### Longitudinal speed of sound, transverse speed of sound and mean nearest-neighbour distance of crystals of space group P-6m2 from calculation

Collected here are the longitudinal speed of sound, transverse speed of sound and mean nearest-neighbour distance of 14 crystals of space group P-6m2. None of the values is taken from experiment, since each was obtained in a PET-MAD-S 1.6 calculation with UPET. Whether every one of these crystals can be made is not something these calculations reveal, and some of them exist only on paper.

<table>
<tr><th>crystal</th><th>longitudinal speed of sound (km/s)</th><th>transverse speed of sound (km/s)</th><th>mean nearest-neighbour distance (Å)</th></tr>
<tr><td>BaLiBi</td><td>3.0</td><td>1.833</td><td>3.1353</td></tr>
<tr><td>K2ZnCdBi2</td><td>2.8</td><td>1.710</td><td>3.1235</td></tr>
<tr><td>Mg6AlSn</td><td>5.0</td><td>2.679</td><td>3.0872</td></tr>
<tr><td>TiAl2Cu</td><td>6.2</td><td>3.507</td><td>2.6348</td></tr>
<tr><td>Al2AsP</td><td>6.1</td><td>3.001</td><td>2.5616</td></tr>
<tr><td>BaScGeH</td><td>4.4</td><td>2.601</td><td>2.5544</td></tr>
<tr><td>Ti4AlBiC2</td><td>6.0</td><td>3.495</td><td>2.3407</td></tr>
<tr><td>Zr2HfNbN4</td><td>7.2</td><td>4.358</td><td>2.2501</td></tr>
<tr><td>AlRuWC</td><td>5.9</td><td>3.072</td><td>2.2408</td></tr>
<tr><td>ZrHfMo2N4</td><td>6.6</td><td>3.929</td><td>2.2041</td></tr>
<tr><td>ScCu2IN2</td><td>5.0</td><td>2.370</td><td>2.1683</td></tr>
<tr><td>HfMo3N4</td><td>6.6</td><td>3.703</td><td>2.1668</td></tr>
<tr><td>HfNbCN</td><td>6.0</td><td>3.338</td><td>2.1518</td></tr>
<tr><td>WMoB4</td><td>7.3</td><td>4.456</td><td>1.9384</td></tr>
</table>

On the whole, the transverse speed of sound is higher where the longitudinal speed of sound is higher, even if not every pair of crystals follows this pattern. One pair that departs from this trend is Al2AsP and Ti4AlBiC2. Although the longitudinal speed of sound of Al2AsP is higher (6.1 km/s compared with 6.0 km/s), its transverse speed of sound of 3.001 km/s is lower than the 3.495 km/s found for Ti4AlBiC2.

For the 3 crystals that contain bismuth, the mean longitudinal speed of sound is 3.9 km/s, and for all other crystals in the table it is 6.0 km/s. The longitudinal speed of sound spans a range from 2.8 km/s for K2ZnCdBi2 up to 7.3 km/s for WMoB4.